We report here the outward shift of the neighbours, defect formation energy and density of states near the Fermi level of 9 point defects in crystals that contain silicon, as calculated at the PBEsol level in the unnamed plane-wave code.

<table>
<tr><th>crystal</th><th>crystal structure</th><th>defect</th><th>mean outward shift of neighbours (Å)</th><th>defect formation energy (eV)</th><th>DOS within 0.4 eV of the Fermi level (states/eV per atom)</th></tr>
<tr><td>Si8Ge5Sn</td><td>R3m</td><td>Ge-on-Si antisite (site 1 of 8), cell of 42 atoms</td><td>0.0</td><td>−0.03</td><td>0.1</td></tr>
<tr><td>Si4Sn3C3</td><td>R3m</td><td>C-on-Si antisite (next to 4 Si), cell of 30 atoms</td><td>−0.3</td><td>0.10</td><td>0.3</td></tr>
<tr><td>Ir4SiGe3</td><td>R3</td><td>Ge-on-Si antisite, cell of 32 atoms</td><td>0.0</td><td>0.76</td><td>0.2</td></tr>
<tr><td>TiSi</td><td>Pnma</td><td>Ti vacancy, cell of 31 atoms</td><td>−0.1</td><td>1.80</td><td>0.5</td></tr>
<tr><td>Ti8Si7Ge</td><td>Pmmm</td><td>Si vacancy (site 2 of 5), cell of 31 atoms</td><td>0.0</td><td>2.13</td><td>0.7</td></tr>
<tr><td>Si9C</td><td>R3m</td><td>Si vacancy (site 6 of 9), cell of 39 atoms</td><td>−0.4</td><td>2.77</td><td>0.2</td></tr>
<tr><td>Hf2Ti5IrSi8</td><td>Pm</td><td>Ti vacancy (site 3 of 5), cell of 31 atoms</td><td>−0.1</td><td>2.91</td><td>0.5</td></tr>
<tr><td>MnPd5Si</td><td>P4/mmm</td><td>Mn-on-Si antisite, cell of 28 atoms</td><td>0.1</td><td>3.42</td><td>0.6</td></tr>
<tr><td>LaFeSi</td><td>P4/nmm</td><td>Si vacancy, cell of 23 atoms</td><td>0.0</td><td>4.14</td><td>1.0</td></tr>
</table>

Crystals with a higher density of states near the Fermi level generally have a higher defect formation energy as well. The Ti vacancy in TiSi and the Si vacancy in Si9C depart from this pattern: with 0.5 states/eV per atom against 0.2 states/eV per atom, the Ti vacancy in TiSi has the higher density of states near the Fermi level, yet its defect formation energy of 1.80 eV is lower than the 2.77 eV found for the Si vacancy in Si9C. At 1.0 states/eV per atom, the density of states near the Fermi level of the Si vacancy in LaFeSi is the highest in the set. The lowest value, 0.1 states/eV per atom, belongs to the Ge-on-Si antisite in Si8Ge5Sn.